Listed below are 8 point defects in crystals that contain oxygen together with their maximum gap near the Fermi level and maximum atomic spin moment. All values were calculated with r2SCAN using VASP 6.6.1. The calculations were done on structures that had previously been relaxed with PBEsol.

| crystal | crystal structure | defect | max. gap near the Fermi level (eV) | max. spin moment of an atom (μB) |
|---|---|---|---|---|
| NaLiTaNbO6 | R3 | Na vacancy, cell of 39 atoms | 3.41 | 0.08 |
| K2SnO3 | Pnma | K vacancy, cell of 23 atoms | 2.79 | 0.29 |
| GeC3O8 | C2 | Sb-doped, cell of 24 atoms | 2.33 | 0.24 |
| MgAl2O4 | R3m | Si-doped, cell of 28 atoms | 2.06 | 0.31 |
| AlGaIn2O6 | P-6m2 | Cd-doped, cell of 40 atoms | 2.04 | 0.19 |
| MnO | R-3m | Fe-doped, −3.6% biaxial strain in the (0001) plane, cell of 28 atoms | 1.11 | 4.42 |
| Hf3Ti3N4O6 | Cm | Hf vacancy (site 1 of 3), cell of 47 atoms | 1.07 | 1.16 |
| HfTi2VO8 | P2/m | O interstitial, cell of 25 atoms | 0.78 | 1.00 |

The largest maximum gap near the Fermi level in the table is found for the Na vacancy in NaLiTaNbO6 (3.41 eV), the smallest for the O interstitial in HfTi2VO8 (0.78 eV). In general, the maximum gap near the Fermi level is smaller where the maximum atomic spin moment is larger. This does not hold for every pair. The K vacancy in K2SnO3 has a larger maximum atomic spin moment than Cd-doped AlGaIn2O6 (0.29 μB against 0.19 μB), but a larger maximum gap near the Fermi level (2.79 eV against 2.04 eV).